For 16 crystals of four elements, we calculated the Debye temperature, longitudinal speed of sound and bulk modulus with PET-OMat-S, using UPET, and the results are collected in the table below.

```
crystal      structure  elastic Debye temperature (K)  longitudinal speed of sound (km/s)  bulk modulus (GPa)
Hf5WMo2N8           Pm                            569                               6.505              288.73
TiTa5C3N3         Imm2                            516                               6.280              275.00
Co4Ir2WMo         Amm2                            440                               5.579              267.28
MnFe2Ni5Ir4       Pmmm                            403                               4.896              182.76
MnFeNi5Pt         Pmmm                            430                               5.359              178.84
MnAl4FeMo6        I4mm                            436                               6.096              175.52
Y6ScGaN8          C2/m                            556                               7.005              157.10
Li2TaSbO6           R3                            609                               6.661              140.61
LaZnFeO4           R3m                            388                               5.790              125.40
Si8GeSnC2           Cm                            490                               6.767               89.25
AlGa2Sb2P         Imm2                            296                               4.604               53.24
AlIn2Sb2P         P3m1                            234                               3.993               44.92
Cd6Te3Se2S        P3m1                            171                               3.313               39.66
Al2GaTe2S2          Pm                            209                               3.292               24.25
Cs3RbGa4S8          C2                            141                               2.563               13.43
Cs2Cu2IBr5        Fmm2                            112                               2.008               10.74
```

There is a broad tendency for the longitudinal speed of sound to be higher in crystals whose Debye temperature is higher. An exception is Hf5WMo2N8: its Debye temperature is higher than that of Si8GeSnC2 (569 K against 490 K), yet its longitudinal speed of sound is lower (6.505 km/s against 6.767 km/s). The values of the longitudinal speed of sound span from 2.008 km/s, found for Cs2Cu2IBr5, to 7.005 km/s, found for Y6ScGaN8. The 3 crystals that contain sulfur have a mean longitudinal speed of sound of 3.056 km/s, while the others average 5.503 km/s.